# Comparing refractive indices at 589 nm with excitons across crystals that contain oxygen

In this section we compare 9 crystals that contain oxygen. With HSE06+BSE in VASP 6.6.1, we calculate their refractive indices at 589 nm with excitons, which the table lists. The crystal structures come from an earlier relaxation with r2SCAN. The mean atomic mass does not come from the calculations. It follows directly from the chemical formula.

| crystal | structure | mean atomic mass (u) | refractive index at 589 nm, with excitons |
|---|---|---|---|
| BaTi2PbO6 | Pmm2 | 54 | 2.51 |
| LaAl2BiO6 | P4/mmm | 50 | 2.47 |
| Ba2TaBiO6 | R-3 | 76 | 2.45 |
| ScAlSb2O6 | R3m | 41 | 2.34 |
| La2O3 | R-3c | 65 | 2.13 |
| VGa3O7 | R3m | 34 | 2.05 |
| CaSnO3 | R-3 | 41 | 2.02 |
| GeO2 | P3_121 | 35 | 1.84 |
| Si3GeO8 | C2/m | 24 | 1.83 |

Of all the crystals here, BaTi2PbO6 shows the highest refractive index at 589 nm with excitons, at 2.51, while Si3GeO8 shows the lowest refractive index at 589 nm with excitons, at 1.83. The refractive index at 589 nm with excitons and the mean atomic mass mostly rise together: a higher refractive index at 589 nm with excitons usually comes with a higher mean atomic mass. BaTi2PbO6 does not follow this trend. Its refractive index at 589 nm with excitons is higher than that of Ba2TaBiO6 (2.51 against 2.45), but its mean atomic mass is lower (54 u against 76 u). The refractive index at 589 nm with excitons is almost the same for LaAl2BiO6 (2.47) and Ba2TaBiO6 (2.45). Their mean atomic masses, 50 u and 76 u, are clearly different.